Here are the calculated shear modulus, elastic constant C11 and density of 18 crystals of three elements. Method: MACE-MPA-0, run in MACE.

| crystal | structure | shear modulus (GPa) | C11 (GPa) | density (g/cm³) |
|---|---|---|---|---|
| MgHgTe2 | P6_3mc | 13.3 | 55.69 | 5.56 |
| Ge4Te3S | R3m | 15.6 | 67.02 | 5.49 |
| Nb2Cd3Sb4 | P-43m | 15.7 | 73.61 | 6.19 |
| CdGeP2 | I-42d | 23.2 | 99.51 | 4.42 |
| Cu4PbP10 | R3m | 26.4 | 113.61 | 4.57 |
| V2HgS4 | spinel | 26.9 | 98.97 | 5.07 |
| Ga2Cu3Ag3 | P-6m2 | 27.8 | 128.72 | 8.90 |
| Lu2MgGa | Heusler | 29.4 | 78.00 | 7.96 |
| Ge3Te2S | I4/mmm | 29.9 | 93.69 | 5.64 |
| LiZnAs | half-Heusler | 32.4 | 95.30 | 4.56 |
| PtRuW6 | P4/mmm | 39.5 | 304.53 | 18.57 |
| Al3CuPt4 | P3m1 | 48.8 | 198.74 | 12.92 |
| Al2CoNi | P3m1 | 57.9 | 208.04 | 5.50 |
| Mn4CoP | P4/mcc | 61.7 | 244.81 | 7.74 |
| Mn2Co3Pd3 | P-4m2 | 65.9 | 199.54 | 9.33 |
| TaCo4Mo | F-43m | 74.4 | 313.39 | 11.44 |
| FeCoPt | P3m1 | 75.8 | 330.33 | 12.95 |
| Zr3Hf2N5 | I4/mmm | 126.4 | 420.59 | 9.69 |

- The highest shear modulus is found for Zr3Hf2N5 (126.4 GPa), the lowest shear modulus for MgHgTe2 (13.3 GPa).
- In most cases, the crystal with the higher elastic constant C11 also has the higher shear modulus.
- Not all crystals follow this. CdGeP2 has a higher elastic constant C11 than Lu2MgGa, 99.51 GPa against 78.00 GPa. Its shear modulus, 23.2 GPa, is still lower than the 29.4 GPa of Lu2MgGa.
- The same holds for Cu4PbP10 and Ge3Te2S. Cu4PbP10 has a higher elastic constant C11 than Ge3Te2S (113.61 GPa and 93.69 GPa). Its shear modulus, however, is lower (26.4 GPa and 29.9 GPa).
- Crystals that contain cobalt (5 of them) average 67.1 GPa in shear modulus, the rest 35.0 GPa.